The table lists maximum atomic spin moment and band gap on the k-point mesh for 13 crystals of space group P-6c2 that contain oxygen, calculated with r2SCAN in VASP. Structural relaxation was done beforehand, with PBE+U. A gap below 0.1 eV counts as zero. The mean atomic mass is not a result of the calculations. It follows directly from the formula.

```
crystal    max. spin moment of an atom (μB)  mean atomic mass (u)  gap on the k-point mesh (eV)
RbCaV3O9                               0.00                  30.2                           3.0
SrMnSi3O9                              2.85                  26.5                           2.6
KNiN3O9                                1.66                  20.3                           2.4
RbVGe3O9                               0.00                  35.6                           1.8
RbVSn3O9                               0.00                  45.5                           1.8
KVSi3O9                                0.00                  22.7                           1.7
TaCr3TlO9                              1.95                  49.0                           0.8
BaVGe3O9                               0.98                  39.3                           0.6
BaMn3SnO9                              2.88                  40.3                           0.5
RbFeAs3O9                              3.72                  36.4                           0.1
BaCr4O9                                2.88                  35.0                           0.0
RbVMn3O9                               2.84                  31.8                           0.0
CsMn3MoO9                              3.18                  38.4                           0.0
```

A mean maximum atomic spin moment of 0.64 μB holds for the 6 crystals that contain vanadium, compared with 2.73 μB for the others. In most pairs, the crystal with the larger band gap on the k-point mesh has the smaller maximum atomic spin moment. SrMnSi3O9 and KVSi3O9 go against this. The band gap on the k-point mesh is 2.6 eV for SrMnSi3O9 and 1.7 eV for KVSi3O9, while the maximum atomic spin moment is 2.85 μB for SrMnSi3O9 and 0.00 μB for KVSi3O9, so SrMnSi3O9 has the larger maximum atomic spin moment despite its larger band gap on the k-point mesh. The same happens for BaMn3SnO9 and RbVMn3O9. Although BaMn3SnO9 has the larger band gap on the k-point mesh of the two (0.5 eV for BaMn3SnO9, 0.0 eV for RbVMn3O9), its maximum atomic spin moment is larger, with 2.88 μB against 2.84 μB for RbVMn3O9.